We calculated the volume per atom and minimum direct gap for 9 crystals of three elements using r2SCAN+rVV10 in VASP, and the results are gathered in the table. The mean atomic mass column is derived from the formula and is not a computed property.

\begin{tabular}{lrrr}
\hline
crystal & volume per atom (Å³) & minimum direct gap (eV) & mean atomic mass (u) \\
\hline
TiGeO3 (R-3) & 13.7 & 1.6 & 33.7 \\
Mg4HfN4 (P-43m) & 12.9 & 3.4 & 36.9 \\
ScGaS3 (P3m1) & 21.4 & 1.7 & 42.2 \\
YHSe (P-6m2) & 16.5 & 2.3 & 56.3 \\
AlBiO3 (R3c) & 11.0 & 3.4 & 56.8 \\
Si2GeSn (P-4m2) & 24.1 & 0.4 & 61.9 \\
KMnSb (P4/nmm) & 29.0 & 1.2 & 71.9 \\
MgCdTe2 (R3m) & 34.0 & 1.8 & 98.0 \\
TiPtGe (half-Heusler) & 17.4 & 2.0 & 105.2 \\
\hline
\end{tabular}

The minimum direct gap mostly runs against the volume per atom. Crystals whose volume per atom is larger generally show a smaller minimum direct gap. Compare MgCdTe2 with TiGeO3. The volume per atom is 34.0 Å³ for MgCdTe2 and 13.7 Å³ for TiGeO3, so MgCdTe2 has the larger volume per atom. Even so, its minimum direct gap is larger: 1.8 eV against 1.6 eV. A mean minimum direct gap of 1.3 eV is found for the 3 crystals that contain germanium, against 2.3 eV for the remaining ones.